Table of surface energy and mean nearest-neighbour distance for films with (110) faces

Calculated surface energy and mean nearest-neighbour distance (method PET-MAD-S 1.6, code UPET) are tabulated for 11 films with (110) faces.

| crystal | crystal structure | film | surface energy (J/m²) | mean nearest-neighbour distance (Å) |
|---|---|---|---|---|
| SnSiO4(110) | I4_1/amd | 4.6 Å | 1.3 | 1.7290 |
| AlSb(110) | zinc blende | 8.7 Å | 0.7 | 2.6554 |
| GaPO4(110) | C222_1 | 9.9 Å | 1.0 | 1.5859 |
| SiO2(110) | C222_1 | 13.1 Å | 1.8 | 1.5901 |
| TlBr(110) | rock salt | 18.6 Å | 0.2 | 3.1961 |
| LiAg(110) | CsCl type | 11.2 Å | 0.6 | 2.6824 |
| ZnBeSe2(110) | I-42d | 5.8 Å | 0.5 | 2.2273 |
| Li2ZnGe(110) | F-43m | 8.6 Å | 0.7 | 2.5450 |
| Al2Ru(110) | antifluorite | 12.2 Å | 1.4 | 2.4738 |
| TiTa2W2C5(110) | I4/mmm | 6.6 Å | 1.2 | 2.1162 |
| NaCl(110) | rock salt | 16.1 Å | 0.4 | 2.7513 |

The largest mean nearest-neighbour distance belongs to TlBr(110) and the smallest mean nearest-neighbour distance to GaPO4(110). Across the table, the surface energy largely falls as the mean nearest-neighbour distance rises. Al2Ru(110) has a larger mean nearest-neighbour distance than GaPO4(110), 2.4738 Å against 1.5859 Å, but a higher surface energy, 1.4 J/m² against 1.0 J/m². This runs against the trend. GaPO4(110) and SiO2(110) are close in mean nearest-neighbour distance, at 1.5859 Å and 1.5901 Å, yet their surface energy differs markedly, 1.0 J/m² for GaPO4(110) and 1.8 J/m² for SiO2(110).